## A table of density, mean nearest-neighbour distance and density of states near the Fermi level for crystals with the cubic Laves structure

Here, 7 crystals with the cubic Laves structure are listed with their density, mean nearest-neighbour distance and density of states near the Fermi level. Each value was computed with AM05 in Quantum ESPRESSO 7.5.

```
crystal,density (g/cm³),mean nearest-neighbour distance (Å),DOS within 0.2 eV of the Fermi level (states/eV per atom)
LaSc2,4.3,3.3261,3.5
LaMg2,3.8,3.2563,0.9
ZrTa2,12.8,2.9087,1.9
HfTa2,15.5,2.8952,2.1
TaNb2,11.2,2.8293,0.7
TaV2,10.7,2.6348,1.3
TaBe2,9.7,2.4227,0.6
```

In most cases, a larger mean nearest-neighbour distance goes with a higher density of states near the Fermi level. One exception can be seen when LaMg2 is compared with HfTa2. LaMg2 has the larger mean nearest-neighbour distance, 3.2563 Å against 2.8952 Å. But its density of states near the Fermi level is lower, 0.9 states/eV per atom against 2.1 states/eV per atom. The highest density of states near the Fermi level in the table belongs to LaSc2 (3.5 states/eV per atom). The lowest density of states near the Fermi level belongs to TaBe2 (0.6 states/eV per atom).